The electron affinity, band gap and ionisation energy of films with (10-10) faces from calculation

Using GPAW, I obtained the electron affinity, band gap and ionisation energy of 17 films with (10-10) faces at the HSE06@PBE level. These calculated values are listed in the table. For the geometries, I used structures relaxed beforehand with a different method, r2SCAN.

| crystal | crystal structure | film | electron affinity (eV) | band gap (eV) | ionisation energy (eV) |
|---|---|---|---|---|---|
| LaYO3(10-10) | R32 | 3.5 Å | 1.47 | 4.581 | 6.05 |
| SiC(10-10) | P6_3mc | 5.4 Å, H-capped | 1.50 | 4.222 | 5.72 |
| CsCdBr3(10-10) | P6_3/mmc | 6.6 Å | 2.18 | 4.330 | 6.51 |
| MgO(10-10) | wurtzite | 11.4 Å | 2.23 | 4.509 | 6.73 |
| CsICl2(10-10) | R-3m | 5.4 Å | 3.37 | 3.203 | 6.58 |
| ZnTe(10-10) | P6_3mc | 11.1 Å | 3.49 | 2.125 | 5.62 |
| AlP(10-10) | wurtzite | 16.7 Å | 3.54 | 2.572 | 6.11 |
| GaP(10-10) | wurtzite | 16.6 Å | 3.54 | 2.072 | 5.61 |
| MgCd5SeS5(10-10) | P31m | 6.2 Å | 3.68 | 3.051 | 6.73 |
| ZnSe(10-10) | P6_3mc | 6.9 Å | 3.72 | 2.603 | 6.32 |
| MgTe(10-10) | P6_422 | 14.2 Å | 3.72 | 2.414 | 6.14 |
| ZnPbSeS(10-10) | P6_3mc | 10.2 Å | 3.85 | 1.878 | 5.73 |
| Cd3TeSe2(10-10) | P6_3mc | 7.6 Å | 4.05 | 1.758 | 5.81 |
| BP(10-10) | wurtzite | 16.5 Å | 4.09 | 1.201 | 5.29 |
| HgSe(10-10) | P3_121 | 6.2 Å | 4.30 | 1.710 | 6.01 |
| CdSe(10-10) | wurtzite | 11.2 Å | 4.34 | 1.900 | 6.24 |
| ZnO(10-10) | wurtzite | 11.4 Å | 4.67 | 2.566 | 7.24 |

I find the largest electron affinity for ZnO(10-10) (4.67 eV) and the smallest electron affinity for LaYO3(10-10) (1.47 eV). As a rule, though not without exception, a crystal with a larger band gap has a smaller electron affinity here. I find a departure from this tendency in ZnO(10-10) and ZnPbSeS(10-10). The band gap is 2.566 eV for ZnO(10-10) and 1.878 eV for ZnPbSeS(10-10), so it is larger for ZnO(10-10), yet the electron affinity of ZnO(10-10), 4.67 eV, is larger than the 3.85 eV of ZnPbSeS(10-10).